For 11 crystals of space group I4_1/amd, the density and band gap were calculated with r2SCAN, using VASP, and are collected in the table that follows.

| crystal | density (g/cm³) | band gap (eV) |
|---|---|---|
| ThGe2 | 9.1 | 0.00 |
| TaBiO4 | 8.0 | 3.34 |
| PaYO4 | 8.3 | 3.23 |
| SrSi2 | 3.5 | 0.00 |
| ThGeO4 | 7.1 | 4.63 |
| ZnCdO2 | 7.5 | 0.45 |
| ScVO4 | 3.7 | 2.99 |
| Al2Ni | 4.5 | 0.00 |
| BaLi2O2 | 3.8 | 3.39 |
| Sb | 7.0 | 0.00 |
| MgCrO4 | 3.5 | 2.09 |

No clear tendency links the band gap with the density in this set of crystals. Although the band gap of TaBiO4, 3.34 eV, is close to that of BaLi2O2, 3.39 eV, their densities differ clearly: 8.0 g/cm³ against 3.8 g/cm³.